### Debye temperature and mean nearest-neighbour distance of crystals of three elements

This page collects calculated values of Debye temperature and mean nearest-neighbour distance for 6 crystals of three elements. All calculations were carried out in UPET with PET-OMat-S.

```
crystal,elastic Debye temperature (K),mean nearest-neighbour distance (Å)
ZrTiRe4 (P6_3mc),266.1,2.73
Cu2AgPt (R-3m),276.7,2.68
Cu4AuPd3 (Pmm2),279.8,2.62
TiCo2Mo (Heusler),311.0,2.60
FeRuSb4 (P2_12_12),338.8,2.59
YSc4N5 (C2/m),783.6,2.24
```

The two rankings, one by mean nearest-neighbour distance and one by Debye temperature, are exact reverses of each other.